### Computed formation energy and density of states near the Fermi level of selected crystals of space group Cmmm that contain copper

This table lists the formation energy and density of states near the Fermi level of 12 crystals of space group Cmmm that contain copper, calculated with PBEsol in GPAW 26.7.0. The column of mean atomic mass is computed from composition, not from the calculations.

```
crystal     mean atomic mass (u)  formation energy (eV/atom)  DOS within 0.2 eV of the Fermi level (states/eV per atom)
LaNiCu4                    75.30                      -0.181                                                      0.535
Al3Ni2Cu                   43.65                      -0.534                                                      0.269
Ni3Cu                      59.91                       0.032                                                      1.328
Co2NiCu                    60.03                       0.110                                                      1.175
YNi4Cu                     64.54                      -0.304                                                      0.934
Al3Cu                      36.12                      -0.049                                                      0.344
Cu3Ir                      95.71                       0.089                                                      0.685
MnCuCl4                    43.38                      -0.816                                                      0.490
Y2MgNiCu                   64.87                      -0.319                                                      0.719
Al4CuPt                    61.09                      -0.323                                                      0.330
Al4NiCuIr2                 76.83                      -0.674                                                      0.307
Mn3Zn4Cu                   61.23                       0.067                                                      0.662
```

The density of states near the Fermi level ranges from 0.269 states/eV per atom for Al3Ni2Cu to 1.328 states/eV per atom for Ni3Cu. Crystals with a higher density of states near the Fermi level tend to have a higher formation energy as well, although the relation is not strict. YNi4Cu and Mn3Zn4Cu run against the tendency: with a density of states near the Fermi level of 0.934 states/eV per atom against 0.662 states/eV per atom, YNi4Cu has the higher density of states near the Fermi level, whereas its formation energy, -0.304 eV/atom against 0.067 eV/atom, is lower. A second departure from the tendency appears in the comparison of Y2MgNiCu with Al3Cu. Here Y2MgNiCu has the higher density of states near the Fermi level (0.719 states/eV per atom versus 0.344 states/eV per atom), whereas its formation energy, -0.319 eV/atom, is lower than the -0.049 eV/atom computed for Al3Cu. Averaged over the 4 crystals that contain aluminium, the density of states near the Fermi level is 0.312 states/eV per atom, while the remaining crystals average 0.816 states/eV per atom.